Bismuth-doped crystals and their calculated substitution energy and distance to the site's neighbours

We calculated the substitution energy and distance to the site's neighbours of 16 bismuth-doped crystals with SevenNet-0+D3(BJ), using SevenNet 0.13.0, and the results are collected in the following table.

| crystal | crystal structure | defect | substitution energy (eV) | mean distance to neighbours (Å) |
|---|---|---|---|---|
| K2BaMgP2O8 | P-3m1 | Bi-doped, cell of 42 atoms | 8.475 | 1.9946 |
| SiC | I-4m2 | Bi-doped, +0.5% biaxial strain in the (001) plane, cell of 32 atoms | 4.877 | 2.1824 |
| Mg2SiSnN4 | I-4 | Bi-doped, cell of 32 atoms | 3.769 | 2.3023 |
| Si2GeN4 | Cc | Bi-doped, cell of 28 atoms | 3.560 | 2.1329 |
| Mg7ZnS8 | Cmmm | Bi-doped, cell of 48 atoms | 3.346 | 2.7394 |
| ZnS | P6_3mc | Bi-doped, cell of 32 atoms | 3.345 | 2.5577 |
| SiS2 | P2_1/c | Bi-doped, cell of 36 atoms | 2.048 | 2.6625 |
| Ga3Se2S | P3m1 | Bi-doped, cell of 36 atoms | 1.776 | 2.6838 |
| WMoSe2S2 | P3m1 | Bi-doped, cell of 24 atoms | 1.727 | 2.7360 |
| Si2Ge2SnC | P3m1 | Bi-doped, cell of 24 atoms | 1.053 | 2.7065 |
| In4TeSe2S | P3m1 | Bi-doped, cell of 32 atoms | 1.049 | 2.9115 |
| Sn2SeS3 | Pmc2_1 | Bi-doped, cell of 24 atoms | 0.998 | 2.9998 |
| Ga4TeSeS2 | P3m1 | Bi-doped, cell of 32 atoms | 0.786 | 2.7767 |
| WMoTe2S2 | P3m1 | Bi-doped, cell of 36 atoms | 0.756 | 2.7804 |
| ZrSnSe4 | P-3m1 | Bi-doped, cell of 24 atoms | 0.665 | 2.8552 |
| SbTe | P-3m1 | Bi-doped, cell of 48 atoms | -0.243 | 3.1387 |

The distance to the site's neighbours is largest for Bi-doped SbTe (3.1387 Å) and smallest for Bi-doped K2BaMgP2O8 (1.9946 Å). In general, a higher substitution energy is accompanied by a smaller distance to the site's neighbours. An exception is Bi-doped Mg7ZnS8: its substitution energy (3.346 eV) is higher than that of Bi-doped Ga3Se2S (1.776 eV), yet its distance to the site's neighbours (2.7394 Å) is larger than that of Bi-doped Ga3Se2S (2.6838 Å). Separating the 3 crystals that contain magnesium from the others gives mean values of the distance to the site's neighbours of 2.3454 Å and 2.7019 Å, respectively. Only neutral defects are treated, and their energies are referenced to the pure elements, with which atoms are exchanged.